The workflow computed outward shift of the neighbours, maximum atomic spin moment and gap between filled and empty levels for 7 point defects in crystals that contain oxygen. It used PBE as the method and VASP as the program. The results are collected in the following table.

| crystal | crystal structure | defect | mean outward shift of neighbours (Å) | max. spin moment of an atom (μB) | gap between filled and empty levels (eV) |
|---|---|---|---|---|---|
| Mg3Zn2CdO6 | Pm | Zn vacancy (site 2 of 2), cell of 23 atoms | 0.232 | 0.386 | 0.000 |
| KBe2BO3F2 | R32 | K vacancy, cell of 35 atoms | 0.177 | 0.105 | 0.000 |
| NaLiNb2O6 | R3 | Li vacancy, cell of 39 atoms | 0.121 | 0.064 | 0.000 |
| Ta2VO6 | P4_2/mnm | V vacancy, cell of 35 atoms | 0.111 | 2.041 | 0.000 |
| SnO2 | P4_2/mnm | Sn vacancy, cell of 23 atoms | 0.099 | 0.559 | 0.000 |
| CuRhO2 | R-3m | Cu vacancy, cell of 27 atoms | 0.086 | 0.106 | 0.031 |
| RbClO3 | R3m | Cl vacancy, cell of 34 atoms | −0.439 | 0.337 | 1.199 |

As a rule, the outward shift of the neighbours is smaller in crystals whose gap between filled and empty levels is larger. The largest outward shift of the neighbours in the table is that of the Zn vacancy in Mg3Zn2CdO6, 0.232 Å. The smallest is that of the Cl vacancy in RbClO3, −0.439 Å.